## Crystals that contain sodium, calculated effective electron mass and minimum direct gap

For 10 crystals that contain sodium, the table lists effective electron mass and minimum direct gap as calculated at the LDA level in SIESTA 5.4.2.

| crystal | electron mass (mₑ) | minimum direct gap (eV) |
|---|---|---|
| NaNbN2 (R-3m) | 0.572 | 1.3 |
| NaAlSeS (R3m) | 0.366 | 2.5 |
| NaLi5P2 (P3m1) | 0.331 | 1.8 |
| NaLiS (P4/nmm) | 0.296 | 3.2 |
| BaNaP (P-62m) | 0.287 | 0.7 |
| Na2CuBr2Cl (P3m1) | 0.286 | 1.9 |
| NaLi5Bi2 (P3m1) | 0.282 | 0.7 |
| Na2MgSnSe3S (Cm) | 0.227 | 1.0 |
| Na2O (Pn-3m) | 0.222 | 0.7 |
| Na3Sb (P6_3/mmc) | 0.075 | 0.5 |

As a rule, a larger effective electron mass goes with a larger minimum direct gap in this table, with some exceptions. NaNbN2 goes against this. Its effective electron mass is larger than that of NaLiS (0.572 mₑ against 0.296 mₑ), yet its minimum direct gap is smaller (1.3 eV against 3.2 eV). Although the effective electron mass of BaNaP (0.287 mₑ) is close to that of Na2CuBr2Cl (0.286 mₑ), their values of minimum direct gap, 0.7 eV and 1.9 eV, are well separated. Of all entries, NaLiS shows the largest minimum direct gap (3.2 eV) and Na3Sb the smallest (0.5 eV).